This table holds defect formation energy and maximum shift of a host atom for 9 point defects in crystals that contain molybdenum, each obtained from rev-vdW-DF2 calculations run in VASP.

```
crystal,crystal structure,defect,defect formation energy (eV),max. shift of a host atom (Å)
W3MoTe8,P-6m2,"W-on-Te antisite (site 3 of 4), cell of 36 atoms",4.308,0.28
MoTeSe,P6_3mc,"Se vacancy, cell of 23 atoms",3.295,0.06
WMo3Se7S,P3m1,"W-on-Se antisite (site 5 of 7), cell of 36 atoms",5.491,0.13
W3MoSe7S,P3m1,"Se-on-W antisite (site 1 of 3), cell of 36 atoms",4.859,0.22
Mo4Se7S,P3m1,"Mo vacancy (site 2 of 4), cell of 35 atoms",5.208,0.03
W3MoTe4Se4,P3m1,"W-on-Te antisite (site 1 of 4), cell of 36 atoms",4.150,0.19
TaMoS4,P-6m2,"Ta-on-Mo antisite, cell of 24 atoms",-0.543,0.03
Mo2TeSe3,P3m1,"F interstitial, cell of 25 atoms",-0.364,0.40
Mo2TeS3,P3m1,"Li interstitial, cell of 37 atoms",-0.268,1.46
```

In this set, maximum shift of a host atom shows no clear dependence on defect formation energy. The defect formation energy ranges from -0.543 eV for the Ta-on-Mo antisite in TaMoS4 to 5.491 eV for the W-on-Se antisite in WMo3Se7S. Mean defect formation energy: 4.702 eV for the 4 entries that contain tungsten, 1.466 eV for the rest.

Energies are given for neutral defects, with atoms exchanged with the pure elements.